**Crystals that contain tin: density and volume per atom**

Below are density and volume per atom for 6 crystals that contain tin. These are calculated values, obtained with WC in GPAW. Mean atomic masses are given from the formula and are not calculation results.

```
crystal                density (g/cm³)  mean atomic mass (u)  volume per atom (Å³)
ScAuSn (half-Heusler)             9.02                 120.2                 22.13
SnO2 (fluorite)                   7.65                  50.2                 10.90
Sn2TeS (P4/mmm)                   5.96                  99.3                 27.67
ZnSnSb2 (I-42d)                   5.74                 106.9                 30.91
SiSnC2 (P-4m2)                    5.50                  42.7                 12.89
Si5Sn (P-3m1)                     3.29                  43.2                 21.83
```

Crystals with a larger volume per atom mostly have a higher mean atomic mass as well. Sn2TeS and ScAuSn go against this tendency. Sn2TeS has the larger volume per atom of the two (27.67 Å³ against 22.13 Å³). Yet its mean atomic mass is lower: 99.3 u against 120.2 u. ZnSnSb2 and SnO2 mark the two ends of the volume per atom range. The value is 30.91 Å³ for ZnSnSb2 and 10.90 Å³ for SnO2.